## Calculated density and volume per atom for crystals that contain platinum

Recorded below are the density and volume per atom of 18 crystals that contain platinum. Every value was calculated with r2SCAN-L using VASP 6.6.1.

```
crystal,density (g/cm³),volume per atom (Å³)
NbPt (Pmma),14.534,16.451
CuPt3 (Cmmm),18.141,14.847
PdPt3 (Cmmm),18.469,15.547
Cu3Pt (I4/mmm),12.478,12.832
Cd2Pt (antifluorite),10.417,22.313
NiPtSi2 (Pmc2_1),9.397,13.692
FePt (P4/mmm),14.848,14.032
PtSi2 (Pnnm),8.591,16.189
V7Pt (Im-3m),8.489,13.489
Pt7Sn (Fm-3m),19.012,16.205
PtSi (Pnma),12.061,15.363
NiPt (P4/mmm),15.771,13.360
Cd4CuPt (P4/mmm),9.118,21.499
TaAg2Pt2 (Cm),15.789,16.551
FeNiPt2 (P4/mmm),15.265,13.726
MnCoPtGe (F-43m),11.363,13.941
Cd8CuPt3 (Pm-3m),9.768,21.932
Cd8Cu3Pt (Pm-3m),8.447,21.052
```

As far as this table goes, the volume per atom does not follow the density in any clear way. The density equals the mean atomic mass divided by the volume per atom. With the mass in u and the volume in Å³, the quotient is multiplied by 1.6605 to give g/cm³.

With nearly equal density, 8.489 g/cm³ for V7Pt and 8.447 g/cm³ for Cd8Cu3Pt, the two crystals differ clearly in volume per atom: 13.489 Å³ against 21.052 Å³. For the 4 crystals that contain cadmium, the mean volume per atom comes to 21.699 Å³. The remaining crystals average 14.730 Å³.